Calculations with PET-OMat-S in UPET 0.3.1 were performed for 15 crystals of space group P4/mmm that contain germanium, and the resulting volume per atom, elastic constant C13 and elastic constant C33 are collected in the table below.

\begin{tabular}{lrrr}
\hline
crystal & volume per atom (Å³) & C13 (GPa) & C33 (GPa) \\
\hline
Ru6SiGe & 13.88 & 216.67 & 291.17 \\
PtW2Ge5 & 16.38 & 133.05 & 153.45 \\
HfZn2Ge & 16.57 & 60.85 & 121.63 \\
HfTiGe2 & 18.93 & 41.17 & 251.99 \\
GeSnS2 & 22.67 & 10.67 & 133.25 \\
PtGeTeSe & 21.67 & 22.67 & 178.31 \\
Co4NiRuGe4 & 12.44 & 122.97 & 239.71 \\
Co2NiIrGe4 & 13.29 & 128.06 & 173.04 \\
GePb3S4 & 25.54 & 17.40 & 127.56 \\
Pd2SiGe & 15.38 & 82.71 & 104.05 \\
Zn2Ge2Te3Se & 24.61 & 20.29 & 103.52 \\
Mn6GePb & 13.18 & 81.50 & 143.33 \\
ZrGeN2 & 12.25 & 105.19 & 346.19 \\
GePb3Se4 & 28.44 & 14.43 & 114.79 \\
Ir2SiGe & 14.45 & 58.74 & 391.61 \\
\hline
\end{tabular}

In this set, the volume per atom is largest for GePb3Se4 and smallest for ZrGeN2, with values of 28.44 Å³ and 12.25 Å³. For most entries, a larger volume per atom is accompanied by a lower elastic constant C13. An exception is found in PtW2Ge5 and Mn6GePb: PtW2Ge5 has the larger volume per atom of the two (16.38 Å³ against 13.18 Å³), yet its elastic constant C13 is higher than that of Mn6GePb (133.05 GPa against 81.50 GPa).